## Computed density of states near the Fermi level and net spin moment per atom for a set of crystals that contain titanium

Listed below are 7 crystals that contain titanium together with their density of states near the Fermi level and net spin moment per atom, as calculated with PBEsol in GPAW 26.7.0. The mean atomic mass column needs no calculation, since it is fixed by the formula of each crystal.

```
crystal,DOS within 0.2 eV of the Fermi level (states/eV per atom),mean atomic mass (u),net moment per atom (μB)
CsTiF3 (cubic perovskite),0.686,47.6,0.400
BaTi3O6 (R32),0.559,37.7,0.199
BaTi3O6 (P4/mmm),0.427,37.7,0.168
TiTaO4 (P-4m2),0.741,48.8,0.148
TiMnSi2 (P2_1),0.647,39.7,0.106
KZr2TiO6 (Amm2),0.454,36.5,0.100
TiTaAl3Co3 (P-4m2),1.043,60.8,0.062
```

There is a general tendency for the mean atomic mass to be higher where the density of states near the Fermi level is higher. A counterexample is provided by KZr2TiO6 and BaTi3O6 (P4/mmm). With a density of states near the Fermi level of 0.454 states/eV per atom, KZr2TiO6 lies above BaTi3O6 (P4/mmm) at 0.427 states/eV per atom, but its mean atomic mass, at 36.5 u, is lower than the 37.7 u found for BaTi3O6 (P4/mmm).

In this set, no crystal exceeds TiTaAl3Co3 in density of states near the Fermi level (1.043 states/eV per atom), and none falls below BaTi3O6 (P4/mmm) (0.427 states/eV per atom). A useful split is between the 4 crystals that contain oxygen and the others. The mean density of states near the Fermi level is 0.545 states/eV per atom for the former and 0.792 states/eV per atom for the latter.